## Minimum direct gaps computed for a set of crystals that contain tin

Below are the calculated minimum direct gaps of 12 crystals that contain tin. The calculations used HSE06 as implemented in VASP. The geometries of the crystals come from an earlier relaxation with r2SCAN. The mean atomic mass depends only on the formula of a crystal and is therefore not part of the calculated results.

```
crystal      structure  mean atomic mass (u)  minimum direct gap (eV)
Si3SnO8           Cmmm                  27.6                    5.474
MgSnO3            Pnma                  38.2                    3.927
MgCu2SnS4          I-4                  49.8                    1.540
Ba3TiSn2O9       P-3m1                  56.1                    4.591
Zr2Sn2SeS7          Cm                  60.3                    1.070
WSnO4            P2_13                  61.1                    4.595
ZnSnP2           P-4m2                  61.5                    1.400
K2HgSnTe2S2       Fmm2                  89.6                    0.950
Cs2SnBr6         Fm-3m                  96.0                    2.515
MgSnPbTe3         P3m1                 122.2                    0.949
SnPb2Se3          Immm                 128.3                    0.315
SnPb2Te2Se        Imm2                 144.5                    0.559
```

Among these crystals, Si3SnO8 has the largest minimum direct gap, 5.474 eV, and SnPb2Se3 has the smallest, 0.315 eV. As a rule, though not without exceptions, the mean atomic mass is lower for crystals whose minimum direct gap is larger. The tendency does not hold for WSnO4 and MgCu2SnS4. Although the minimum direct gap of WSnO4 is larger (4.595 eV compared with 1.540 eV), its mean atomic mass of 61.1 u is higher than the 49.8 u of MgCu2SnS4.